Computed mean nearest-neighbour distance, density and effective hole mass for a set of crystals that contain zinc

Listed below are 8 crystals that contain zinc and their mean nearest-neighbour distance, density and effective hole mass, each computed in VASP 6.6.1 with PBE+D3(BJ)+U.

| crystal | mean nearest-neighbour distance (Å) | density (g/cm³) | hole mass (mₑ) |
|---|---|---|---|
| Li4ZnCd3As4 (P-43m) | 2.6113 | 5.3 | 0.1 |
| MgZn3Cd2Se6 (P31m) | 2.4844 | 5.1 | 0.3 |
| Mg2Zn3CdSe6 (P31m) | 2.4764 | 4.7 | 0.4 |
| MgZn3Cd2Se3S3 (P31m) | 2.4279 | 4.7 | 0.4 |
| Mg2Zn3CdSe3S3 (P31m) | 2.4177 | 4.2 | 0.5 |
| MgZn2CdS4 (P3m1) | 2.3436 | 3.9 | 0.6 |
| ZnSnO2 (P4mm) | 2.0465 | 5.4 | 1.4 |
| ZnSiN2 (Pna2_1) | 1.8015 | 5.1 | 1.2 |

The smallest effective hole mass was calculated for Li4ZnCd3As4, 0.1 mₑ, whereas ZnSnO2 reaches the largest effective hole mass in the set, 1.4 mₑ. An inverse relation between effective hole mass and mean nearest-neighbour distance is observed: a larger effective hole mass mostly goes with a smaller mean nearest-neighbour distance. A counterexample is ZnSnO2, whose effective hole mass (1.4 mₑ) is larger than that of ZnSiN2 (1.2 mₑ) but whose mean nearest-neighbour distance (2.0465 Å) is larger than the value for ZnSiN2 (1.8015 Å). The mean effective hole mass is 0.4 mₑ among the 5 crystals that contain magnesium and 0.9 mₑ among those that do not.